Calculated maximum atomic spin moments of crystals that contain hafnium

For 10 crystals that contain hafnium, the maximum atomic spin moments were calculated with PBEsol using CP2K, and the results are collected in the following table. All structures had first been relaxed using r2SCAN, and these calculations start from the relaxed geometries. Unlike the other columns, the mean atomic mass is not calculated but is fixed by the chemical formula.

| crystal | max. spin moment of an atom (μB) | mean atomic mass (u) |
|---|---|---|
| Hf2TiWO8 (Pmmm) | 0.000 | 59.7 |
| HfTi2WO8 (Cmmm) | 0.894 | 48.8 |
| HfTi2VO8 (Pm) | 1.099 | 37.8 |
| HfVO4 (Pc) | 1.109 | 48.9 |
| Hf3VO8 (P-4m2) | 1.201 | 59.5 |
| HfVO4 (P4/mmm) | 1.247 | 48.9 |
| HfVO4 (R-3m) | 1.275 | 48.9 |
| Ba2HfRuO6 (P4/mmm) | 1.284 | 65.0 |
| Sr2HfRuO6 (C2/m) | 1.440 | 55.1 |
| ZrHfNbVO8 (I-4) | 1.984 | 45.1 |

No clear connection between the maximum atomic spin moment and the mean atomic mass can be seen among these crystals. Of all the entries, Hf2TiWO8 shows the smallest maximum atomic spin moment and ZrHfNbVO8 the largest, with values of 0.000 μB and 1.984 μB respectively. These calculations say nothing about whether every crystal listed can actually be made, and some exist only on paper.